Calculations with LDA in GPAW provided the minimum direct gaps of 16 crystals of space group I-4, which are presented in the following table. Structural relaxation was carried out beforehand with a different method, r2SCAN. The mean atomic mass given in the table is not a calculated quantity. It follows directly from the chemical formula.

| crystal | minimum direct gap (eV) | mean atomic mass (u) |
|---|---|---|
| BSbO4 | 3.05 | 32.8 |
| ZnBeGe2N4 | 2.54 | 34.5 |
| ZnGa2S4 | 2.20 | 47.6 |
| MgZn4S5 | 2.15 | 44.6 |
| GaAsS4 | 1.97 | 45.5 |
| AlAsS4 | 1.76 | 38.4 |
| BeAg2GeS4 | 1.29 | 53.2 |
| InCu2BS4 | 1.13 | 47.6 |
| ZnCuAgSiS4 | 0.99 | 49.1 |
| Al2CuAgTe4 | 0.88 | 92.0 |
| InCu2BTe4 | 0.61 | 95.4 |
| ZnCu2GeS4 | 0.56 | 49.2 |
| SiSnPb2As4 | 0.44 | 107.6 |
| Cd5Te4Se | 0.35 | 115.1 |
| ZnBeSn2As4 | 0.27 | 76.4 |
| ZnCuAgGeS4 | 0.27 | 54.7 |

Crystals with a larger minimum direct gap tend to have a lower mean atomic mass, although the trend is not without exceptions. One departure from the trend concerns ZnGa2S4 and AlAsS4. With 2.20 eV against 1.76 eV, ZnGa2S4 has the larger minimum direct gap, but its mean atomic mass (47.6 u) is higher than that of AlAsS4 (38.4 u). A further exception concerns InCu2BTe4 and ZnCuAgGeS4: InCu2BTe4 has the larger minimum direct gap (0.61 eV against 0.27 eV), yet its mean atomic mass is higher than that of ZnCuAgGeS4 (95.4 u against 54.7 u). Crystals that contain copper, 6 in number, show a mean minimum direct gap of 0.74 eV, while the others show 1.60 eV.